I calculated the formation energy, mean nearest-neighbour distance and density of 17 crystals that contain manganese with MACE-MPA-0, using MACE, and the values are collected in the table below. Unlike the other columns, the mean atomic mass needs no calculation. The formula gives it.

| crystal | structure | formation energy (eV/atom) | mean atomic mass (u) | mean nearest-neighbour distance (Å) | density (g/cm³) |
|---|---|---|---|---|---|
| Mn3Al4 | Immm | -0.1484 | 39.0 | 2.517 | 4.676 |
| Li2MnSnS4 | Pc | -0.8637 | 39.5 | 2.420 | 2.916 |
| CaMnSi | P4/nmm | -0.3895 | 41.0 | 2.613 | 3.414 |
| MnZnS2 | P3m1 | -0.6673 | 46.1 | 2.382 | 3.617 |
| V3Mn3Si2 | Pm | -0.4361 | 46.7 | 2.444 | 6.523 |
| MnAlGe | P4/nmm | -0.2372 | 51.5 | 2.503 | 5.818 |
| Mn2Fe3Ni4Pd | P4mm | -0.0185 | 61.9 | 2.539 | 8.357 |
| MnZn2Cu | P4/mmm | -0.0365 | 62.3 | 2.605 | 7.820 |
| YMn6Ge6 | P6/mmm | -0.3525 | 65.7 | 2.557 | 7.440 |
| MnNi6Sn | P4/mmm | -0.1447 | 65.7 | 2.530 | 9.029 |
| MnCo2Sn | Heusler | -0.1260 | 72.9 | 2.594 | 9.006 |
| MnFeCo6Ni6Pt2 | I-42m | -0.0418 | 75.4 | 2.513 | 10.636 |
| MnCd | CsCl type | 0.2710 | 83.7 | 2.840 | 7.881 |
| MnGaAgPt | F-43m | -0.2462 | 106.9 | 2.729 | 11.341 |
| MnNi6Pt5 | P4/mmm | -0.0907 | 115.2 | 2.612 | 14.456 |
| BaMnPbSb | Imm2 | -0.2763 | 130.3 | 3.100 | 6.699 |
| Ba2MnRuBi4 | I-4m2 | -0.2738 | 158.3 | 3.097 | 8.262 |

Now compare density and mean atomic mass. Crystals with a higher density mostly have a higher mean atomic mass as well. This is a tendency, not a strict rule. The trend does not hold for every pair. Compare MnNi6Sn with BaMnPbSb. The density of MnNi6Sn is 9.029 g/cm³, that of BaMnPbSb is 6.699 g/cm³. But the mean atomic mass of MnNi6Sn is lower, at 65.7 u against 130.3 u. Why is BaMnPbSb the less dense one? Its atoms are heavier, so mass does not explain it. The volume does. Each atom of BaMnPbSb occupies 32.300 Å³, against 12.088 Å³ in MnNi6Sn.